### The Debye temperature, Poisson's ratio and longitudinal speed of sound of selected crystals that contain aluminium, as calculated

What follows is a table of Debye temperature, Poisson's ratio and longitudinal speed of sound for 18 crystals that contain aluminium, computed with UPET at the PET-OMat-S level. No calculation is needed for the mean atomic mass, which is obtained from the composition given by the formula.

```
crystal         structure  elastic Debye temperature (K)  Poisson's ratio  longitudinal speed of sound (km/s)  mean atomic mass (u)
Li2AlGaO4          Pmn2_1                          594.5             0.26                               6.963                 21.82
GaAlN2             Pmn2_1                          744.2             0.23                               8.533                 31.18
Sc6Al3Ga2InN12        P-1                          714.8             0.26                               8.361                 32.21
Al2NiCu3O6           C2/m                          588.4             0.28                               7.048                 33.27
Al2Ga3InN6             Cm                          622.3             0.25                               7.460                 38.50
Al2CdS4            spinel                          355.7             0.34                               5.815                 42.09
Al3Ga2InP6             Cm                          431.5             0.26                               6.353                 43.42
AlBAs2               P3m1                          473.6             0.20                               6.252                 46.91
Ti4Al7Pt             Pmmm                          477.6             0.26                               6.373                 47.95
Sr6AlGaN6             P-6                          355.3             0.25                               4.995                 50.46
Al3SbAsP             P3m1                          359.8             0.26                               5.591                 51.43
AlGa6As4P3            R3m                          360.5             0.24                               5.263                 59.85
CaAlIn              P-4m2                          288.4             0.24                               4.329                 60.63
AlCoAg               P3m1                          319.9             0.34                               4.707                 64.59
Al3Cu3Ru4              Cm                          372.6             0.35                               5.458                 67.59
Al4Pt3Rh               R3                          349.8             0.32                               4.990                 99.51
Al2InBi3             P3m1                          169.9             0.28                               3.076                132.62
AlGa5Bi6               Cm                          173.4             0.28                               3.039                135.79
```

A higher longitudinal speed of sound mostly goes together with a higher Debye temperature in this set, with some exceptions. Set against AlGa6As4P3, Al2CdS4 breaks the pattern: with 5.815 km/s its longitudinal speed of sound is higher than the 5.263 km/s of AlGa6As4P3, but with 355.7 K its Debye temperature is lower than the 360.5 K of AlGa6As4P3.